The workflow computed densities of states near the Fermi level for 14 crystals that contain copper. It used PBE as the method and SIESTA as the program. The results are collected in the following table. The calculations start from structures that had already been relaxed with PBEsol. The chemical formula alone gives the mean atomic mass. It is listed for reference, not as a calculated result.

```
crystal       structure  mean atomic mass (u)  DOS within 0.2 eV of the Fermi level (states/eV per atom)
Al4Cu              Ccce                 34.29                                                      0.330
Al4CuRu          P4/mmm                 45.42                                                      0.341
Al4CuRh          P4/mmm                 45.73                                                      0.446
Al6CuW           P4/mmm                 51.16                                                      0.626
Al3Ga3Cu2         P-4m2                 52.15                                                      0.343
Ti2Al5CoCuIr         Pm                 54.53                                                      0.513
Ti2CuAuSi4        P-4m2                 58.57                                                      0.468
Mn2Cu3             C2/m                 60.10                                                      0.681
Ti2CuRu            P4mm                 65.09                                                      0.913
Cu3Se2          P-42_1m                 69.72                                                      0.817
Al2CuIr            Cmme                 77.43                                                      0.079
LuCu5             F-43m                 82.12                                                      0.536
Cu2Ag3PdSn2         R3m                 99.32                                                      0.284
Cu2Au3Pd2Si3       P2/m                101.51                                                      0.306
```

The density of states near the Fermi level is highest for Ti2CuRu (0.913 states/eV per atom) and lowest for Al2CuIr (0.079 states/eV per atom). The mean atomic mass does not follow the density of states near the Fermi level in any clear way here.